Crystals with the rock-salt structure: band gaps

For 10 crystals with the rock-salt structure, band gaps were calculated with G0W0@PBE, using VASP 6.6.1. The table gives the results. Geometries were taken from PBE relaxations done before these calculations. The formula alone gives the mean atomic mass. It is not an output of the calculations.

```
crystal,mean atomic mass (u),band gap (eV)
BeO,13,10.7
CsF,76,8.1
KCl,37,7.9
LiBr,43,7.1
RbBr,83,6.9
TlCl,120,3.9
TlI,166,3.3
AgCl,72,2.2
AgI,117,1.6
GeTe,100,0.3
```

Mostly, the band gap is smaller in crystals whose mean atomic mass is higher. Against the trend, TlI has a higher mean atomic mass than GeTe, 166 u against 100 u, and a band gap that is larger, 3.3 eV against 0.3 eV. Of all entries, BeO shows the largest band gap (10.7 eV) and GeTe the smallest (0.3 eV).